### Crystals that contain oxygen: density, band gap and volume per atom

I ran rev-vdW-DF2 calculations in VASP 6.6.1 for 16 crystals that contain oxygen, and the table collects the resulting density, band gap and volume per atom. The mean atomic mass in the table follows from the formula alone, not from any calculation.

| crystal | structure | mean atomic mass (u) | density (g/cm³) | band gap (eV) | volume per atom (Å³) |
|---|---|---|---|---|---|
| WTeO | P-6m2 | 109.15 | 10.428 | 0.000 | 17.38 |
| SiPb5O8 | P-1 | 85.15 | 8.948 | 2.007 | 15.80 |
| CuPbO2 | P4mm | 75.69 | 8.443 | 0.000 | 14.89 |
| LaPbO | P4/nmm | 120.70 | 8.353 | 0.000 | 24.00 |
| CdO | P4/nmm | 64.20 | 7.628 | 0.000 | 13.98 |
| CdSn2O3 | Cmme | 66.30 | 6.232 | 0.000 | 17.67 |
| ZnSn3O4 | P4/mmm | 60.69 | 5.982 | 0.000 | 16.85 |
| GeSnO2 | Cmc2_1 | 55.83 | 5.617 | 1.511 | 16.51 |
| In2TeO3 | Pma2 | 67.54 | 5.251 | 0.000 | 21.36 |
| HfMo2O8 | C2/m | 45.31 | 5.069 | 3.024 | 14.84 |
| Mg3Cu2Cl2O4 | I4/mmm | 30.45 | 4.019 | 0.000 | 12.58 |
| WCl2O2 | Pmc2_1 | 57.35 | 4.012 | 1.859 | 23.73 |
| NiO2 | Fmmm | 30.23 | 3.995 | 0.000 | 12.57 |
| LiCoPO4 | Pnma | 22.98 | 3.874 | 0.288 | 9.85 |
| Si3SnO6 | R-3 | 29.90 | 3.766 | 1.056 | 13.18 |
| AlHO2 | Cmc2_1 | 15.00 | 3.093 | 5.331 | 8.05 |

Of all the crystals in the table, LaPbO has the largest volume per atom, 24.00 Å³. The smallest volume per atom, 8.05 Å³, belongs to AlHO2. The mean atomic mass and the volume per atom largely move in step: the higher the one, the larger the other, as a rule. The tendency does not hold for SiPb5O8 compared with WCl2O2. Although the mean atomic mass of SiPb5O8 is higher (85.15 u against 57.35 u), its volume per atom, 15.80 Å³, is smaller than the 23.73 Å³ of WCl2O2.